Computed volume per atom and density in crystals that contain fluorine

Below are 17 crystals that contain fluorine. Their volume per atom and density come from SevenNet-l3i5 calculations run in SevenNet. The mean atomic mass is read off the formula, so it does not depend on the calculations.

```
crystal	structure	volume per atom (Å³)	mean atomic mass (u)	density (g/cm³)
LiScF4	R-3m	11.446	21	3.092
RbNaF2	P4/mmm	19.454	37	3.125
RbKGeF6	P3m1	16.221	35	3.540
CsBrF6	R-3	18.851	41	3.599
KNiF3	cubic perovskite	13.527	31	3.800
Li2BiAsF12	P-1	13.886	33	3.930
RbAgGeF6	P3m1	17.077	42	4.105
Sr2AsF	P4/mmm	26.527	67	4.212
CdSnF6	R-3	16.593	43	4.317
AgPbF6	P-1	18.829	54	4.730
KBiF4	R-3m	17.718	54	5.062
CaPbF4	R-3m	15.959	54	5.606
LiAu2F6	P321	14.845	57	6.399
SnPbF4	R-3m	17.284	67	6.436
Mg2Hg2OF6	Pmmn	13.463	53	6.501
Cs2AuPtF6	Fm-3m	19.369	77	6.617
Gd2CF2	P-3m1	15.820	73	7.652
```

Sorting by density roughly sorts by mean atomic mass as well, in the same direction. Mg2Hg2OF6 and Sr2AsF go the other way. Although the density of Mg2Hg2OF6 is higher (6.501 g/cm³ versus 4.212 g/cm³), its mean atomic mass of 53 u is lower than the 67 u found for Sr2AsF. Why is Sr2AsF less dense than Mg2Hg2OF6 when its atoms are heavier? Its volume per atom is 26.527 Å³, compared with 13.463 Å³ for Mg2Hg2OF6. Since density is mean atomic mass over volume per atom, this difference in volume decides the matter. For Mg2Hg2OF6 the density is 6.501 g/cm³ and the mean atomic mass 53 u. For Cs2AuPtF6 the density is about the same, 6.617 g/cm³, but the mean atomic mass is 77 u. Of the crystals in the table, Gd2CF2 has the highest density, 7.652 g/cm³, and LiScF4 the lowest, 3.092 g/cm³.